**Crystals that contain indium, calculated minimum direct gaps**

Listed are 13 crystals that contain indium with their minimum direct gaps, as calculated with MS2 in GPAW 26.7.0. All structures had been relaxed with PBEsol before these calculations. Unlike the other columns, the mean atomic mass comes from the formula alone.

```
crystal        structure  mean atomic mass (u)  minimum direct gap (eV)
NbInO4              Cmmm                  45.3                    2.425
ScInN2              R-3m                  46.9                    2.815
GaInCu2Se4           I-4                  78.4                    0.161
InAlN2             I-42d                  42.5                    1.530
AlGa2InP4           P3m1                  50.6                    1.380
GaInN2                Pm                  53.1                    0.773
Ga3InSb4           P-4m2                 101.4                    0.169
YInN2                 Pm                  57.9                    1.285
LuGa2InO6          P-3m1                  52.5                    1.874
ScInN2             P-4m2                  46.9                    1.947
ZnIn4CdO8          F-43m                  54.6                    1.338
Al2GaInSbAsP2         Pm                  62.1                    0.693
AlInP2               R3m                  50.9                    2.148
```

- The mean atomic mass and the minimum direct gap largely run against each other: a higher mean atomic mass usually comes with a smaller minimum direct gap.
- Against this tendency, AlInP2 has a higher mean atomic mass than InAlN2 (50.9 u against 42.5 u) and still a larger minimum direct gap (2.148 eV against 1.530 eV).
- ScInN2 (R-3m) has the largest minimum direct gap in the table, 2.815 eV. The smallest minimum direct gap, 0.161 eV, belongs to GaInCu2Se4.
- With almost equal mean atomic mass, 53.1 u for GaInN2 and 52.5 u for LuGa2InO6, the two differ clearly in minimum direct gap: 0.773 eV against 1.874 eV.